**Mean nearest-neighbour distance, effective hole mass and minimum direct gap of crystals that contain sodium**

Let's look at 7 crystals that contain sodium. We use CP2K with PBE+D4 to calculate their mean nearest-neighbour distance, effective hole mass and minimum direct gap, and the table sums them up. We don't compute the mean atomic mass. It follows directly from the chemical formula.

```
crystal     structure  mean atomic mass (u)  mean nearest-neighbour distance (Å)  hole mass (mₑ)  minimum direct gap (eV)
NaBr        rock salt                 51.45                               2.9778            1.00                    4.125
NaLiC2           Imm2                 13.49                               1.8195            1.71                    3.765
NaAgO          I4/mmm                 48.95                               2.1598            2.86                    1.411
NaBiO2           C2/c                 65.99                               2.2702            0.45                    0.867
Na4SrTe2F2     P4/mmm                 52.53                               2.6338            0.99                    0.729
NaCaIn3P4       P-43m                 59.05                               2.6555            0.22                    0.591
NaSrIn3P4       P-43m                 64.33                               2.6636            0.17                    0.336
```

- When the mean atomic mass goes up, the effective hole mass mostly goes down.
- Compare NaAgO with NaLiC2. With 48.95 u against 13.49 u, NaAgO has the higher mean atomic mass, yet its effective hole mass of 2.86 mₑ comes out larger than the 1.71 mₑ we find for NaLiC2.
- The effective hole mass runs from 0.17 mₑ for NaSrIn3P4 up to 2.86 mₑ for NaAgO.